Crystals of space group P4/m compared by lattice parameter c, mean nearest-neighbour distance and band gap

Below are calculated values of lattice parameter c, mean nearest-neighbour distance and band gap for 7 crystals of space group P4/m. The calculations used r2SCAN+rVV10 in the unnamed code.

```
crystal,c (Å),mean nearest-neighbour distance (Å),band gap (eV)
Li2ZrWO6,3.95,2.01,2.592
ReWS6,4.58,2.21,0.000
Li2WPbO6,3.95,2.01,0.726
Li2TiWO6,3.81,1.98,1.950
ReMoS6,4.58,2.20,0.000
Li2WGeO6,3.78,1.97,2.276
CrReS6,4.48,2.16,0.000
```

The mean band gap is 0.000 eV for the 3 crystals that contain rhenium. It is 1.886 eV for the remaining ones. In this table, the lattice parameter c tends to be smaller where the band gap is larger. Li2ZrWO6 and Li2TiWO6 do not fit the tendency. The band gap is 2.592 eV for Li2ZrWO6 and 1.950 eV for Li2TiWO6. The lattice parameter c is 3.95 Å for Li2ZrWO6 and 3.81 Å for Li2TiWO6, so the lattice parameter c of Li2ZrWO6 is larger.